### Calculated band gap and width of the top valence band of crystals of three elements

For 15 crystals of three elements, the band gap and width of the top valence band were calculated with PBEsol, using the unnamed plane-wave code, and are collected in the table.

| crystal | structure | band gap (eV) | top valence band width (eV) |
|---|---|---|---|
| CaHfSe3 | cubic perovskite | 0.1 | 1.4 |
| ZnSnN2 | Pna2_1 | 0.1 | 1.2 |
| Ca3SbN | Pm-3m | 0.3 | 2.1 |
| Sr3AsN | Pm-3m | 0.4 | 1.6 |
| ScTlO2 | R-3m | 0.8 | 1.5 |
| K2PtBr4 | P4/mmm | 1.4 | 0.3 |
| KTaO3 | cubic perovskite | 2.1 | 1.1 |
| PbBrF | PbFCl type | 2.5 | 1.3 |
| ZrTiO4 | P2_12_12 | 2.8 | 0.7 |
| Mg2RuH6 | Fm-3m | 3.0 | 0.9 |
| RbOH | P2_1/m | 3.2 | 0.6 |
| BAsO4 | I-4 | 4.6 | 0.5 |
| CaSnF6 | Fm-3m | 5.7 | 0.2 |
| Cs2GeF6 | Fm-3m | 6.3 | 0.0 |
| BaLiF3 | cubic perovskite | 6.6 | 0.5 |

Crystals with a larger band gap mostly have a smaller width of the top valence band. An exception is seen for Mg2RuH6 and K2PtBr4: Mg2RuH6 has the larger band gap of the two (3.0 eV against 1.4 eV), yet its width of the top valence band is larger (0.9 eV against 0.3 eV). A further exception is given by ScTlO2 and ZnSnN2: the band gap of ScTlO2 is larger (0.8 eV against 0.1 eV), yet its width of the top valence band is larger (1.5 eV against 1.2 eV). Ca3SbN shows the largest width of the top valence band of the table and Cs2GeF6 the smallest.